Density, mean nearest-neighbour distance and maximum atomic spin moment computed for a set of crystals that contain selenium

Below are the calculated density, mean nearest-neighbour distance and maximum atomic spin moment of 6 crystals that contain selenium. The calculations used rVV10 as implemented in the unnamed plane-wave code. The mean atomic mass is not a result of the calculations, but follows directly from the chemical formula.

```
crystal	structure	density (g/cm³)	mean atomic mass (u)	mean nearest-neighbour distance (Å)	max. spin moment of an atom (μB)
ZrMoSe4	P2/m	6.007	83.8	2.63	0.467
ZrVMo2Se8	P-3m1	6.038	80.5	2.61	1.181
ReSnSeS3	P3m1	6.021	80.0	2.55	0.645
V2Te2SeS	Cm	5.674	78.0	2.52	0.817
VWSeS3	P3m1	5.984	68.3	2.43	0.749
FeSe	Cmme	5.774	67.4	2.38	1.848
```

The density ranges from 5.674 g/cm³ for V2Te2SeS to 6.038 g/cm³ for ZrVMo2Se8. As a rule, though not without exceptions, the density is higher for crystals whose mean nearest-neighbour distance is larger. The tendency does not hold for ZrMoSe4 and ZrVMo2Se8. Although the mean nearest-neighbour distance of ZrMoSe4 is larger (2.63 Å compared with 2.61 Å), its density of 6.007 g/cm³ is lower than the 6.038 g/cm³ of ZrVMo2Se8.